Here we compare 7 sheets that contain selenium. For each one the table gives the band gap, mean nearest-neighbour distance and layer spacing. The values come from vdW-DF-cx calculations in SIESTA 5.4.2.

```
crystal	form	band gap (eV)	mean nearest-neighbour distance (Å)	layer spacing (Å)
Ge2SeS	3 layers	1.110	2.52	5.360
HfTaSe4	2 layers	0.000	2.63	6.173
InSe	3 layers	0.765	2.68	8.332
GaSe	parallel, Se over Se	1.714	2.48	8.759
ScGeSbSe4	2 layers	0.000	2.71	13.035
GeSb2Te3Se	2 layers	0.000	2.95	13.734
Pt3Te2Se4	2 layers	0.000	2.60	15.382
```

The table shows a trend. The mean nearest-neighbour distance is usually smaller in crystals whose band gap is larger. Pt3Te2Se4 has a band gap of 0.000 eV and a mean nearest-neighbour distance of 2.60 Å. InSe has a larger band gap, 0.765 eV. Its mean nearest-neighbour distance, 2.68 Å, is nonetheless larger. This pair goes against the trend. The mean nearest-neighbour distance of GeSb2Te3Se is 2.95 Å. This is the largest value here. The smallest value belongs to GaSe, at 2.48 Å.